Computed volume per atom and Young's modulus of crystals that contain sulfur

This table gives the volume per atom and Young's modulus of 14 crystals that contain sulfur. The values are results of calculations with PET-MAD-S 1.6 in UPET.

| crystal | volume per atom (Å³) | Young's modulus (GPa) |
|---|---|---|
| KAgGeS3 (P2_1) | 25.5 | 19.58 |
| Sn4Se7S (P1) | 31.2 | 26.90 |
| Ag2HgSnTe2S2 (Fmm2) | 29.1 | 33.82 |
| CdHgSeS (P222_1) | 27.5 | 37.79 |
| GaInTeS2 (Imm2) | 28.8 | 38.77 |
| Ge2SnTe2S (Cm) | 27.6 | 43.91 |
| TiZnTl2S4 (C2/m) | 22.1 | 44.46 |
| In2CuSbS2 (I-4m2) | 25.3 | 55.34 |
| MgS (zinc blende) | 22.7 | 55.45 |
| In4Cu4Se5S3 (Imm2) | 23.2 | 60.05 |
| Li2LuBiS4 (C2/m) | 20.4 | 73.21 |
| Al4P2S3 (P-6m2) | 18.8 | 82.23 |
| Mg2SnPb2S5 (R3m) | 22.6 | 86.47 |
| Zr2SN2 (P6_3/mmc) | 14.6 | 152.54 |

The Young's modulus reaches its maximum for Zr2SN2 and its minimum for KAgGeS3. The two values are 152.54 GPa and 19.58 GPa. On the whole, the Young's modulus is lower where the volume per atom is larger. This is a tendency, not a law. GaInTeS2 is an exception. Its volume per atom is larger than that of KAgGeS3 (28.8 Å³ against 25.5 Å³). Yet its Young's modulus, 38.77 GPa, is higher than that of KAgGeS3, 19.58 GPa.